**Calculated minimum direct gaps of crystals of space group R32 that contain oxygen**

The table holds minimum direct gaps for 9 crystals of space group R32 that contain oxygen. The values come from PBE0@PBE calculations run in GPAW. The geometries come from a prior relaxation with PBEsol. The mean atomic mass column follows directly from each formula.

| crystal | minimum direct gap (eV) | mean atomic mass (u) |
|---|---|---|
| InBiO3 | 3.523 | 74.4 |
| ZnSnO3 | 3.805 | 46.4 |
| MgSnO3 | 4.770 | 38.2 |
| RbLiTa2O6 | 4.818 | 55.0 |
| ZrGa2PbO6 | 4.872 | 53.4 |
| MgGeO3 | 5.588 | 29.0 |
| SrZrGa2O6 | 5.849 | 41.4 |
| CaZrGa2O6 | 6.105 | 36.7 |
| MgSiO3 | 8.017 | 20.1 |

On the whole, as minimum direct gap rises, mean atomic mass falls, with some departures. The tendency fails for RbLiTa2O6 and ZnSnO3. Although RbLiTa2O6 has the larger minimum direct gap (4.818 eV against 3.805 eV), its mean atomic mass is higher (55.0 u against 46.4 u). Likewise, ZrGa2PbO6 and MgSnO3 do not follow the trend. Of the two, ZrGa2PbO6 has the larger minimum direct gap (4.872 eV against 4.770 eV), while its mean atomic mass, 53.4 u, is higher than the 38.2 u of MgSnO3. Mean minimum direct gap: 6.125 eV for the 3 crystals that contain magnesium, 4.829 eV for the rest. Down the group, minimum direct gap falls at each step: MgSiO3 8.017 eV, MgGeO3 5.588 eV, MgSnO3 4.770 eV. Minimum direct gap ranges from 3.523 eV for InBiO3 to 8.017 eV for MgSiO3.